**The density and volume per atom of crystals that contain zirconium**

For 10 crystals that contain zirconium, we calculated the density and volume per atom with PBEsol, using SIESTA, and gathered the results in the table.

| crystal | structure | density (g/cm³) | volume per atom (Å³) |
|---|---|---|---|
| ZrTi7Si8 | Pmmm | 4.62 | 14.626 |
| ZrSO | P2_13 | 5.05 | 15.269 |
| ZrIn2S2N2 | P-6m2 | 5.52 | 17.734 |
| CaZrGa2O6 | R32 | 5.63 | 10.819 |
| Zr2HfTiSi4 | Pm | 6.53 | 16.563 |
| ZrZnP | P-62m | 6.67 | 15.565 |
| Zr4GeAs7 | Pm | 7.06 | 18.853 |
| ZrNbN2 | P4/mmm | 7.86 | 11.206 |
| ZrCoSb | half-Heusler | 8.25 | 18.240 |
| ZrNb2WN4 | P3m1 | 10.04 | 10.689 |

Of all the crystals here, Zr4GeAs7 has the largest volume per atom (18.853 Å³) and ZrNb2WN4 the smallest (10.689 Å³). In this set, the density does not follow the volume per atom in any obvious way. It helps to keep one relation in mind: density is mean atomic mass divided by volume per atom. Mass in u over volume in Å³, times 1.6605, gives g/cm³.